# Calculated density, density of states near the Fermi level, lattice parameter a and Fermi velocity of crystals with the fluorite structure

Below are the density, density of states near the Fermi level, lattice parameter a and Fermi velocity of 9 crystals with the fluorite structure, each obtained from a PBE calculation in Quantum ESPRESSO 7.5.

```
crystal  density (g/cm³)  DOS within 0.2 eV of the Fermi level (states/eV per atom)   a (Å)  mean Fermi velocity (×10⁵ m/s)
ScH2                2.87                                                       0.24  4.7725                             5.5
CoSi2               4.97                                                       0.35  5.3575                             7.4
FeSi2               4.76                                                       0.84  5.3874                             4.2
LaH2                5.17                                                       0.33  5.6570                             5.0
AlMo2               6.87                                                       1.28  5.9589                             3.3
RuMo2               9.15                                                       1.14  5.9690                             4.1
NbAl2               4.00                                                       1.11  6.2480                             3.7
TaAl2               6.36                                                       1.07  6.2616                             3.6
ScCl2               2.95                                                       1.94  6.3909                             1.1
```

Range of the lattice parameter a: from 4.7725 Å for ScH2 to 6.3909 Å for ScCl2. Where the lattice parameter a is larger, the Fermi velocity is usually lower. NbAl2 has a larger lattice parameter a than AlMo2 (6.2480 Å against 5.9589 Å). Its Fermi velocity is nevertheless higher: 3.7 ×10⁵ m/s against 3.3 ×10⁵ m/s. As a rule PBE gives slightly larger volumes than experiment, hence slightly lower densities.